## Calculated elastic constant C44 and Poisson's ratio for crystals of space group R3m that contain tin

Listed below are the elastic constant C44 and Poisson's ratio of 10 crystals of space group R3m that contain tin, as calculated with PET-MAD-S 1.6 in UPET.

```
crystal,C44 (GPa),Poisson's ratio
HgSnBi2,5.69,0.39
GeSn6Pb9,12.21,0.33
Ge4Sn2Pb3C,20.94,0.31
Sn4Te3SeS4,16.48,0.31
Si9GeSn6,26.29,0.28
Ge9Sn,29.66,0.26
Si5Ge5Sn2C2,45.28,0.26
Si6Ge7Sn,37.88,0.26
Si6SnC,51.88,0.25
Ge2SnN4,118.46,0.25
```

The 4 crystals that contain silicon have a mean Poisson's ratio of 0.26, while the others average 0.31. In most cases, the crystal with the higher Poisson's ratio has the lower elastic constant C44.